This table reports the electron affinity, ionisation energy and minimum direct gap of 9 films that contain tellurium, calculated with PBEsol using PySCF 2.15.1. For every crystal, the structure entering these calculations had first been relaxed with PBE.

| crystal | crystal structure | film | electron affinity (eV) | ionisation energy (eV) | minimum direct gap (eV) |
|---|---|---|---|---|---|
| GeTe(11-20) | R3m | 4.2 Å | 4.10 | 4.6 | 0.712 |
| CdTe(10-10) | wurtzite | 12.1 Å | 4.09 | 5.3 | 1.204 |
| AlCuTe2(110) | I-42d | 8.6 Å | 4.07 | 5.0 | 1.239 |
| Hg3TeSeS(11-20) | P3m1 | 4.5 Å | 4.00 | 5.3 | 1.298 |
| GeSn2Te2Se(11-20) | P3m1 | 4.3 Å | 3.90 | 4.8 | 1.004 |
| Cd3Te2Se(010) | Imm2 | 6.9 Å | 3.89 | 5.4 | 1.520 |
| SnPb2TeS2(11-20) | P3m1 | 8.7 Å | 3.43 | 4.3 | 1.043 |
| ZnTe(11-20) | wurtzite | 6.5 Å | 3.43 | 5.4 | 2.235 |
| BaTe(110) | rock salt | 7.5 Å | 2.47 | 3.1 | 0.591 |

- There is a general tendency for the ionisation energy to be higher where the minimum direct gap is larger.
- Compared with CdTe(10-10), AlCuTe2(110) has a larger minimum direct gap (1.239 eV vs. 1.204 eV) and still a lower ionisation energy (5.0 eV vs. 5.3 eV), contrary to the trend.
- At the upper end of the range of minimum direct gap lies ZnTe(11-20) with 2.235 eV, and at the lower end BaTe(110) with 0.591 eV.